### Crystals of space group P31m that contain nitrogen: volume per atom and density

We compute the volume per atom and density of 11 crystals of space group P31m that contain nitrogen with PET-OMAD-S, using UPET, and collect the results in the table. We derive the mean atomic mass from the formula, not from the calculations.

```
crystal       volume per atom (Å³)  mean atomic mass (u)  density (g/cm³)
Al3Ga2BN6                      9.8                 26.27              4.4
MgZn2Si3N6                    10.6                 26.95              4.2
Al5GaN6                       10.6                 24.06              3.8
YSc3Al3In2N9                  10.8                 36.69              5.6
AlGa5N6                       11.2                 38.30              5.7
Hf3W3C5N                      11.3                 96.75             14.2
Al6As2PN3                     15.6                 32.06              3.4
Al6P5N                        18.3                 27.56              2.5
Al3Ga3As5N                    20.1                 56.56              4.7
Ga6As5N                       20.3                 67.25              5.5
In6Sb5N                       30.3                109.31              6.0
```

Of all entries, Hf3W3C5N has the highest density, at 14.2 g/cm³, and Al6P5N has the lowest, at 2.5 g/cm³. A higher mean atomic mass tends to go with a higher density in this set. An exception is Al6As2PN3, whose mean atomic mass of 32.06 u is higher than that of Al3Ga2BN6 (26.27 u), while its density, 3.4 g/cm³, is lower than that of Al3Ga2BN6, 4.4 g/cm³. Al6As2PN3 is the less dense of the two although its atoms are heavier. The reason is that they take up more room, with a volume per atom of 15.6 Å³ against 9.8 Å³ for Al3Ga2BN6. Al6P5N and Al5GaN6 likewise break the pattern. Al6P5N shows the higher mean atomic mass, 27.56 u compared with 24.06 u, but its density is lower, at 2.5 g/cm³ compared with 3.8 g/cm³ for Al5GaN6. Al6P5N has heavier atoms than Al5GaN6, yet it is less dense. Each atom occupies 18.3 Å³ on average, compared with 10.6 Å³ in Al5GaN6, and this accounts for the difference.

Such calculations cannot settle whether each crystal here can be made, and a few of them exist only on paper.